Debye temperature and density for crystals that contain arsenic: calculated values

For 7 crystals that contain arsenic, we calculated Debye temperature and density with PET-OMat-S as implemented in UPET 0.3.1, and the results are collected below.

```json
[
  {"crystal": "GaIn2SbAs2", "structure": "Imm2", "elastic Debye temperature (K)": 237, "density (g/cm³)": 5.32},
  {"crystal": "Al6Sb3As2P", "structure": "P3m1", "elastic Debye temperature (K)": 328, "density (g/cm³)": 3.73},
  {"crystal": "CuAgAs2S2", "structure": "Pmn2_1", "elastic Debye temperature (K)": 228, "density (g/cm³)": 4.90},
  {"crystal": "AlGa2AsN2", "structure": "Pm", "elastic Debye temperature (K)": 417, "density (g/cm³)": 4.77},
  {"crystal": "Al5SbAs3P", "structure": "Cm", "elastic Debye temperature (K)": 378, "density (g/cm³)": 3.52},
  {"crystal": "Al3GaIn4As8", "structure": "I-4m2", "elastic Debye temperature (K)": 283, "density (g/cm³)": 4.75},
  {"crystal": "LaYRh2As2", "structure": "Pmm2", "elastic Debye temperature (K)": 206, "density (g/cm³)": 7.57}
]
```

There is a clear tendency in the table for a higher density to come with a lower Debye temperature. The tendency does not hold for AlGa2AsN2 compared with Al6Sb3As2P. Although the density of AlGa2AsN2 is higher, at 4.77 g/cm³ against 3.73 g/cm³, its Debye temperature of 417 K is higher than the 328 K of Al6Sb3As2P.